**Crystals of two elements: effective electron masses**

I ran rSCAN calculations in VASP for 6 crystals of two elements, and the table collects the resulting effective electron masses. The structures themselves come from an earlier relaxation with PBE. The mean atomic mass in the table follows from the formula alone, not from any calculation.

| crystal | structure | electron mass (mₑ) | mean atomic mass (u) |
|---|---|---|---|
| SiO2 | P3_121 | 0.50 | 20 |
| SnC | R3m | 0.08 | 65 |
| SnO2 | rutile | 0.19 | 50 |
| SiC | R3m | 0.50 | 20 |
| Nb2S5 | Pbam | 0.38 | 49 |
| TiO2 | P3_121 | 1.22 | 27 |

Of all the crystals in the table, TiO2 has the largest effective electron mass, 1.22 mₑ. The smallest effective electron mass, 0.08 mₑ, belongs to SnC. I see a general tendency for the mean atomic mass to be lower when the effective electron mass is larger. It is a tendency, not a law. TiO2 and SiO2 break the pattern. With 1.22 mₑ, TiO2 has the larger effective electron mass (against 0.50 mₑ for SiO2), while its mean atomic mass of 27 u is higher than the 20 u of SiO2.